Band gap and mean nearest-neighbour distance of sheets that contain germanium

Calculations with rVV10 in VASP 6.6.1 give the band gap and mean nearest-neighbour distance for the 6 sheets that contain germanium in the table below.

| crystal | form | band gap (eV) | mean nearest-neighbour distance (Å) |
|---|---|---|---|
| GeBi2Te2S2 | single layer | 0.766 | 2.89 |
| GeSnSe2 | 5 layers | 0.000 | 2.68 |
| GeSb2Te3Se | single layer | 0.576 | 2.97 |
| GeBi2Te2Se2 | single layer | 0.222 | 2.93 |
| GeSb2Se4 | single layer | 0.000 | 2.82 |
| GeSb2Te2S2 | 2 layers | 0.000 | 2.84 |

If we compare two crystals, the one with the larger mean nearest-neighbour distance will in most cases also have the larger band gap. GeSb2Te3Se and GeBi2Te2S2 go against the tendency. Although the mean nearest-neighbour distance of GeSb2Te3Se is larger (2.97 Å versus 2.89 Å), its band gap is smaller than that of GeBi2Te2S2 (0.576 eV versus 0.766 eV).